Calculated volume per atom and density of crystals that contain cadmium

Below are 19 crystals that contain cadmium with their volume per atom and density. The values come from calculations with TPSS, run in VASP. The mean atomic mass is fixed by the formula. It is not an output of the calculations.

| crystal | structure | mean atomic mass (u) | volume per atom (Å³) | density (g/cm³) |
|---|---|---|---|---|
| Li6ZnCd | R-3m | 27.43 | 17.3 | 2.6 |
| Zn3CdO4 | I-42m | 46.57 | 13.1 | 5.9 |
| MgCdSnO3 | Pmm2 | 50.57 | 17.9 | 4.7 |
| Cd2GeSn2O8 | C2/m | 50.99 | 14.1 | 6.0 |
| Zn3Cd4S7 | Imm2 | 62.16 | 23.2 | 4.5 |
| ZnCd3S4 | P-43m | 66.36 | 24.5 | 4.5 |
| CsCdCl3 | cubic perovskite | 70.33 | 30.0 | 3.9 |
| MgCd2Se2S | P3m1 | 73.19 | 21.5 | 5.6 |
| MgZnCd8Se10 | Pm | 88.93 | 28.7 | 5.1 |
| ZnCd4Se5 | R3m | 90.99 | 28.3 | 5.3 |
| SrCd2As2 | P-3m1 | 92.46 | 26.2 | 5.9 |
| ZnCd3 | Cu3Au type | 100.65 | 19.8 | 8.5 |
| CdHgSeS | P3m1 | 106.01 | 28.4 | 6.2 |
| CdAg | CsCl type | 110.14 | 18.7 | 9.8 |
| Mg2CdBi2 | P-3m1 | 115.80 | 29.0 | 6.6 |
| CdTe | zinc blende | 120.00 | 36.1 | 5.5 |
| CdTe | wurtzite | 120.00 | 36.1 | 5.5 |
| CdHgTeSe | P3m1 | 129.89 | 33.4 | 6.5 |
| Cd2SnPb2Te5 | R3m | 139.59 | 31.7 | 7.3 |

Where the volume per atom is larger, the mean atomic mass is mostly higher as well. An exception is CsCdCl3. It has a larger volume per atom than CdAg (30.0 Å³ and 18.7 Å³), yet a lower mean atomic mass (70.33 u and 110.14 u). Averaged over the 3 crystals that contain oxygen, the volume per atom is 15.0 Å³. For the others it is 27.1 Å³.